## Density of states near the Fermi level and net spin moment per atom for a set of crystals that contain manganese

For each of 13 crystals that contain manganese, the table lists the density of states near the Fermi level and net spin moment per atom. These are computed values, obtained with RPBE as implemented in VASP 6.6.1. Before these calculations, all structures were relaxed with PBEsol.

| crystal | structure | DOS within 0.2 eV of the Fermi level (states/eV per atom) | net moment per atom (μB) |
|---|---|---|---|
| Mn2NiAuSb2 | R3m | 0.260 | 1.5 |
| Mn2NiPdSb2 | R3m | 0.265 | 1.3 |
| Mn2NiAgSb2 | R3m | 0.296 | 1.5 |
| Mn2NiCuSb2 | R3m | 0.367 | 1.4 |
| LuMnRh2 | Heusler | 0.453 | 1.1 |
| MnRh2Sn | Heusler | 0.472 | 1.2 |
| MnRh2Ge | Heusler | 0.490 | 1.2 |
| MnP | Pnma | 0.539 | 0.7 |
| MnSe | rock salt | 0.550 | 2.2 |
| Mn3Ni2AgP3 | Amm2 | 0.638 | 0.7 |
| MnFe2Co | P4mm | 0.688 | 2.0 |
| Mn3Zn2Au | Cmmm | 0.795 | 1.7 |
| MnCo4Ni3 | P-4m2 | 1.078 | 1.4 |

Sorting the crystals by net spin moment per atom does not bring the density of states near the Fermi level into any recognisable order. The highest density of states near the Fermi level in the table belongs to MnCo4Ni3, at 1.078 states/eV per atom. The lowest belongs to Mn2NiAuSb2, at 0.260 states/eV per atom.

The mean density of states near the Fermi level is 0.297 states/eV per atom for the 4 crystals that contain antimony and 0.634 states/eV per atom for all others. Going down a group in the series Mn2NiCuSb2 0.367 states/eV per atom, Mn2NiAgSb2 0.296 states/eV per atom, Mn2NiAuSb2 0.260 states/eV per atom, the density of states near the Fermi level decreases at every step.